## Density, Fermi velocity, mean nearest-neighbour distance and density of states near the Fermi level for a set of crystals of space group P4/mmm

For this exercise we took 8 crystals of space group P4/mmm and calculated their density, Fermi velocity, mean nearest-neighbour distance and density of states near the Fermi level with r2SCAN, using GPAW. The results are in the table.

```json
[
  {"crystal": "NaSb", "density (g/cm³)": 4.68, "mean Fermi velocity (×10⁵ m/s)": 12.040, "mean nearest-neighbour distance (Å)": 3.26, "DOS within 0.2 eV of the Fermi level (states/eV per atom)": 0.292},
  {"crystal": "CdSnTeSe", "density (g/cm³)": 6.63, "mean Fermi velocity (×10⁵ m/s)": 7.477, "mean nearest-neighbour distance (Å)": 2.99, "DOS within 0.2 eV of the Fermi level (states/eV per atom)": 0.178},
  {"crystal": "HgPd", "density (g/cm³)": 14.44, "mean Fermi velocity (×10⁵ m/s)": 10.060, "mean nearest-neighbour distance (Å)": 2.87, "DOS within 0.2 eV of the Fermi level (states/eV per atom)": 0.271},
  {"crystal": "ZnSnSeS", "density (g/cm³)": 5.67, "mean Fermi velocity (×10⁵ m/s)": 8.732, "mean nearest-neighbour distance (Å)": 2.76, "DOS within 0.2 eV of the Fermi level (states/eV per atom)": 0.205},
  {"crystal": "AlW", "density (g/cm³)": 11.42, "mean Fermi velocity (×10⁵ m/s)": 8.053, "mean nearest-neighbour distance (Å)": 2.71, "DOS within 0.2 eV of the Fermi level (states/eV per atom)": 0.509},
  {"crystal": "HfTaSi2", "density (g/cm³)": 9.61, "mean Fermi velocity (×10⁵ m/s)": 5.379, "mean nearest-neighbour distance (Å)": 2.61, "DOS within 0.2 eV of the Fermi level (states/eV per atom)": 0.478},
  {"crystal": "TaRuCN", "density (g/cm³)": 12.26, "mean Fermi velocity (×10⁵ m/s)": 3.906, "mean nearest-neighbour distance (Å)": 2.17, "DOS within 0.2 eV of the Fermi level (states/eV per atom)": 0.652},
  {"crystal": "VO2F", "density (g/cm³)": 3.38, "mean Fermi velocity (×10⁵ m/s)": 2.626, "mean nearest-neighbour distance (Å)": 1.83, "DOS within 0.2 eV of the Fermi level (states/eV per atom)": 0.246}
]
```

As a rule, a higher Fermi velocity went along with a larger mean nearest-neighbour distance in this table. The rule was a tendency, and it had exceptions. The trend did not hold for every pair. ZnSnSeS had the higher Fermi velocity (8.732 ×10⁵ m/s against 7.477 ×10⁵ m/s), yet its mean nearest-neighbour distance (2.76 Å) was smaller than that of CdSnTeSe (2.99 Å). Of all the crystals, NaSb had the largest mean nearest-neighbour distance (3.26 Å), while VO2F had the smallest (1.83 Å).

It is worth keeping in mind that these calculations said nothing about whether every crystal here can be made. Some are known only on paper.